# Minimum direct gap, ionisation energy and electron affinity across a set of films that contain oxygen

The table lists the minimum direct gap, ionisation energy and electron affinity of 11 films that contain oxygen, all calculated with HSE06@PBE in GPAW. Structures used here come from an earlier relaxation with r2SCAN.

```
crystal,crystal structure,film,minimum direct gap (eV),ionisation energy (eV),electron affinity (eV)
YNbO4(010),Imm2,13.2 Å,5.479,7.85,2.38
ZrO2(100),P4_2/nmc,9.0 Å,4.931,6.29,1.44
Hf2N2O(101),I4/mmm,3.7 Å,4.604,5.96,1.95
MgZnO2(11-20),P-6m2,3.5 Å,4.294,6.16,3.03
Nb2O5(010),Pmmn,19.5 Å,3.888,7.00,3.83
NaLaO2(11-20),R-3m,7.2 Å,3.857,4.84,1.09
GeO2(100),Pbcn,8.6 Å,3.759,9.75,6.16
CaLaAlO4(100),I4mm,5.6 Å,3.407,5.04,1.63
GeSnO4(001),I4_1/a,5.4 Å,3.166,9.10,6.00
AlInO3(11-20),R3c,5.2 Å,3.111,7.59,4.48
SnO2(001),Pbcn,13.1 Å,2.105,8.56,6.46
```

Taken over the whole table, a larger electron affinity is mostly found together with a higher ionisation energy. Compare YNbO4(010) and Nb2O5(010). Although the ionisation energy of YNbO4(010) is higher (7.85 eV against 7.00 eV), its electron affinity (2.38 eV) is smaller than the 3.83 eV of Nb2O5(010). At 6.46 eV, the electron affinity of SnO2(001) is the largest in the set. That of NaLaO2(11-20), 1.09 eV, is the smallest.